# Point defects in crystals that contain aluminium: maximum atomic spin moment and gap between filled and empty levels

The table lists the maximum atomic spin moment and gap between filled and empty levels of 9 point defects in crystals that contain aluminium, calculated with HSE03 in the unnamed code. All structures were relaxed with PBEsol before these calculations.

| crystal | crystal structure | defect | max. spin moment of an atom (μB) | gap between filled and empty levels (eV) |
|---|---|---|---|---|
| Al4SnO8 | C2/m | 8.33% Pb | 0.16 | 0.795 |
| Y3ScAl4In4N12 | P3m1 | In vacancy (site 1 of 2), cell of 23 atoms | 0.35 | 0.000 |
| ScAl3O6 | R3 | Al vacancy (site 3 of 3), cell of 39 atoms | 0.50 | 0.107 |
| MgAlInO4 | R3m | Hg-doped, cell of 28 atoms | 0.24 | 0.627 |
| LiAlO2 | P4_12_12 | Li vacancy, cell of 31 atoms | 0.23 | 0.033 |
| AlPO4 | I-4 | Al vacancy, −1% biaxial strain in the (001) plane, cell of 29 atoms | 0.47 | 0.469 |
| AlGa2InO6 | Cm | Co-doped, cell of 30 atoms | 2.90 | 2.893 |
| AlGaCu2O4 | C2/m | Al vacancy, +2.4% biaxial strain in the (10-10) plane, cell of 31 atoms | 0.32 | 0.000 |
| Y6AlInN8 | C2/m | Y vacancy (site 3 of 3), cell of 31 atoms | 0.40 | 0.000 |

No consistent relation between the gap between filled and empty levels and the maximum atomic spin moment is apparent here.